# Calculated mean nearest-neighbour distance and density of crystals of space group P-6m2

We calculated the mean nearest-neighbour distance and density of 9 crystals of space group P-6m2. The method was LDA, and the program was CP2K 2026.2.

```
crystal	mean nearest-neighbour distance (Å)	density (g/cm³)
La2Ni2I	2.797	7.12
Ga2BrN	2.257	4.77
In2B2AsN3	1.851	5.95
AlPN2	1.800	3.00
SiGe3	2.384	4.82
Ti4AlPbC2	2.293	6.70
BN	1.438	2.36
Ti4AlInN2	2.254	5.73
ZnAl2GeO6	1.836	4.77
```

The density ranges from 2.36 g/cm³ for BN to 7.12 g/cm³ for La2Ni2I. In most cases, a crystal with a larger mean nearest-neighbour distance also has a higher density. This is a tendency, not a law. Compare Ga2BrN and In2B2AsN3: mean nearest-neighbour distance 2.257 Å and 1.851 Å, density 4.77 g/cm³ and 5.95 g/cm³. Here the crystal with the larger mean nearest-neighbour distance has the lower density, against the trend.